Values of density, lattice parameter c and volume per atom in crystals of space group P2/c

The density, lattice parameter c and volume per atom of 8 crystals of space group P2/c are given in the table. All of them were obtained from calculations with r2SCAN in GPAW 26.7.0.

```
crystal,density (g/cm³),c (Å),volume per atom (Å³)
ZnWO4,7.9,4.9070,10.94
ScNbO4,4.8,5.0799,11.58
TiVSi4,4.4,5.8356,13.29
TiMoSi4,5.2,5.9436,13.69
TiMoGe4,7.8,6.1646,15.47
TiAl4Mo,4.5,6.9186,15.55
ZnWS4,4.9,5.7469,21.53
SrCaSi4,3.0,7.4911,21.81
```

SrCaSi4 has the largest volume per atom in the table, at 21.81 Å³. The smallest volume per atom belongs to ZnWO4, at 10.94 Å³. As a rough guide, the crystals whose volume per atom is larger are mostly also the ones whose lattice parameter c is larger.

The tendency does not hold for ZnWS4 and TiMoSi4. Although ZnWS4 has a larger volume per atom (21.53 Å³ against 13.69 Å³), its lattice parameter c (5.7469 Å) is smaller than that of TiMoSi4 (5.9436 Å). Although ZnWS4 and SrCaSi4 hardly differ in volume per atom (21.53 Å³, 21.81 Å³), they differ clearly in lattice parameter c (5.7469 Å, 7.4911 Å).